The table gives density, density of states near the Fermi level and mean nearest-neighbour distance for 17 crystals of space group P6/mmm, calculated with LDA in VASP.

| crystal | density (g/cm³) | DOS within 0.2 eV of the Fermi level (states/eV per atom) | mean nearest-neighbour distance (Å) |
|---|---|---|---|
| Cs2Co3SN2 | 4.3 | 1.59 | 2.294 |
| AlNi | 5.3 | 0.37 | 2.415 |
| BaAs2 | 5.9 | 0.46 | 2.905 |
| BaSb2 | 6.2 | 0.54 | 3.201 |
| YGe2 | 6.4 | 0.47 | 2.700 |
| HfBe5 | 6.4 | 0.23 | 2.201 |
| BaSn5 | 6.7 | 0.48 | 3.252 |
| SrCu5 | 7.6 | 0.49 | 2.534 |
| HfSi2 | 8.3 | 0.54 | 2.496 |
| CdCo | 8.8 | 0.97 | 2.554 |
| CoSn | 9.2 | 0.66 | 2.556 |
| CaPd5 | 9.3 | 0.83 | 2.683 |
| ThGa2 | 9.7 | 0.23 | 2.674 |
| SrPd5 | 9.8 | 0.86 | 2.717 |
| BaPd5 | 10.1 | 0.89 | 2.738 |
| Mo | 10.3 | 1.28 | 2.520 |
| TaB2 | 12.6 | 0.32 | 1.986 |

There is no clear relation between the density of states near the Fermi level and the density in this table. Of the crystals listed, TaB2 has the highest density (12.6 g/cm³). The lowest belongs to Cs2Co3SN2 (4.3 g/cm³).

Densities calculated with LDA are usually slightly too high, because the volumes are slightly too small.